Listed below are the density of states near the Fermi level and lattice parameter a of 10 crystals of space group I4/mmm that contain silicon, each of them calculated at the optB88-vdW level with CP2K.

| crystal | DOS within 0.2 eV of the Fermi level (states/eV per atom) | a (Å) |
|---|---|---|
| MoSi2 | 0.08 | 3.236 |
| WSi2 | 0.09 | 3.241 |
| BaMg2Si2 | 0.18 | 4.658 |
| Pt2Si | 0.26 | 3.976 |
| SrAg2Si2 | 0.30 | 4.434 |
| LaIr2Si2 | 0.37 | 4.157 |
| CaSi2 | 0.41 | 4.228 |
| Nb2Si2C3 | 0.51 | 4.259 |
| LuNi2Si2 | 0.60 | 3.922 |
| LaCo2Si2 | 0.77 | 3.979 |

No clear relation between the density of states near the Fermi level and the lattice parameter a emerges from these results. Of all the crystals listed, BaMg2Si2 shows the largest lattice parameter a (4.658 Å), while the smallest lattice parameter a belongs to MoSi2 (3.236 Å).